## Calculated density of states near the Fermi level and lattice parameter c of crystals of space group Pmm2 that contain carbon

The table holds calculated density of states near the Fermi level and lattice parameter c of 8 crystals of space group Pmm2 that contain carbon. Method: SCAN. Program: VASP 6.6.1. No calculation is needed for the mean atomic mass. The formula gives it.

\begin{tabular}{lrrr}
\hline
crystal & mean atomic mass (u) & DOS within 0.2 eV of the Fermi level (states/eV per atom) & c (Å) \\
\hline
NbMoC2 & 53.22 & 0.62 & 5.1627 \\
NbMoCN & 53.72 & 0.14 & 5.0930 \\
TiNbW2C4 & 69.56 & 0.52 & 5.1604 \\
NbCrW2C4 & 70.08 & 0.35 & 5.0281 \\
TaNbC2 & 74.47 & 0.78 & 5.2692 \\
NbW2MoC4 & 75.57 & 0.34 & 5.0981 \\
HfNbW2C4 & 85.89 & 0.53 & 5.2223 \\
Ta2SiC & 100.50 & 0.50 & 6.4445 \\
\hline
\end{tabular}

Crystals with a larger lattice parameter c mostly have a higher density of states near the Fermi level as well. Ta2SiC does not follow this. Its lattice parameter c is larger than that of NbMoC2, 6.4445 Å against 5.1627 Å. Yet its density of states near the Fermi level is lower: 0.50 states/eV per atom against 0.62 states/eV per atom. The lattice parameter c is largest for Ta2SiC (6.4445 Å) and smallest for NbCrW2C4 (5.0281 Å).